### Crystals of space group Cmmm that contain selenium and their calculated formation energy, lattice parameter a and density of states near the Fermi level

In this exercise we examine 7 crystals of space group Cmmm that contain selenium. The table reports their formation energy, lattice parameter a and density of states near the Fermi level, each calculated with PBE as implemented in SIESTA.

```
crystal	formation energy (eV/atom)	a (Å)	DOS within 0.2 eV of the Fermi level (states/eV per atom)
VSeO	-1.47	6.438	0.559
TiGeSe4	-0.48	8.628	0.509
HfSiSe4	-0.64	8.709	0.188
TaInSe4	-0.45	8.867	0.223
GePbSe4	0.07	9.102	0.921
TaSbSe4	-0.30	9.231	0.284
TaBiSe4	-0.34	9.371	0.236
```

The lattice parameter a is largest for TaBiSe4, which reaches 9.371 Å, and smallest for VSeO, which has 6.438 Å. A general tendency may be observed here: the larger the lattice parameter a, the higher, as a rule, the formation energy. Consider, as a counterexample, TaBiSe4 and GePbSe4. The lattice parameter a is 9.371 Å for TaBiSe4 and 9.102 Å for GePbSe4, whereas the formation energy is -0.34 eV/atom and 0.07 eV/atom, so the formation energy of TaBiSe4 is lower despite its larger lattice parameter a. If we separate the 3 crystals that contain tantalum from the rest, we find a mean lattice parameter a of 9.156 Å for them and of 8.219 Å for the others.